# Calculated change in volume per atom, maximum gap near the Fermi level and distance to the site's neighbours of point defects in crystals that contain germanium

For 9 point defects in crystals that contain germanium, the change in volume per atom, maximum gap near the Fermi level and distance to the site's neighbours below were computed with PBE using GPAW 26.7.0.

```
crystal  crystal structure                                                             defect  change in volume (%)  max. gap near the Fermi level (eV)  mean distance to neighbours (Å)
Si5Ge3                 R3m                                         Al-doped, cell of 32 atoms                  0.91                                0.48                             2.44
SiGe                    Cm                                          P-doped, cell of 36 atoms                 -0.80                                0.43                             2.42
Ge3N4                I-43d                                         Si-doped, cell of 28 atoms                  7.04                                1.01                             2.17
Ge                P4_32_12                                          B-doped, cell of 24 atoms                 -3.55                                0.30                             2.16
Si7Ge3                 R3m                                          B-doped, cell of 30 atoms                 -2.89                                0.48                             2.12
SiGeO4                 I-4                                         Sb-doped, cell of 30 atoms                  5.42                                2.38                             2.00
CaGaGeH               P3m1                                         Sn-doped, cell of 36 atoms                  2.08                                0.42                             1.97
Si2GeN4                R3m                                          C-doped, cell of 28 atoms                  1.05                                1.66                             1.95
GeS                    R3m  C-doped, −3% biaxial strain in the (0001) plane, cell of 32 atoms                  1.04                                0.69                             1.75
```

Where the maximum gap near the Fermi level is larger, the change in volume per atom tends to be larger too. Al-doped Si5Ge3 goes against this: its maximum gap near the Fermi level is larger than that of Sn-doped CaGaGeH (0.48 eV against 0.42 eV), yet its change in volume per atom is smaller (0.91 % against 2.08 %). The change in volume per atom is largest for Si-doped Ge3N4, at 7.04 %, and smallest for B-doped Ge, at -3.55 %.